Here we look at 8 sheets that contain sulfur. For each one, the mean nearest-neighbour distance and electron affinity were calculated with PBE, using VASP.

| crystal | mean nearest-neighbour distance (Å) | electron affinity (eV) |
|---|---|---|
| TiS3 | 2.254 | 5.07 |
| Hf3TeSeS4 | 2.600 | 4.95 |
| Sc4Se3S3 | 2.571 | 4.94 |
| Bi4Te2Se3S | 2.946 | 4.88 |
| WMo2S6 | 2.412 | 4.15 |
| As2SeS2 | 2.315 | 3.71 |
| WMoTe2S2 | 2.543 | 3.68 |
| Ge2TeS | 2.506 | 3.35 |

If you compare the mean nearest-neighbour distance with the electron affinity, you will not find any clear pattern here. The electron affinity ranges from 3.35 eV for Ge2TeS up to 5.07 eV for TiS3.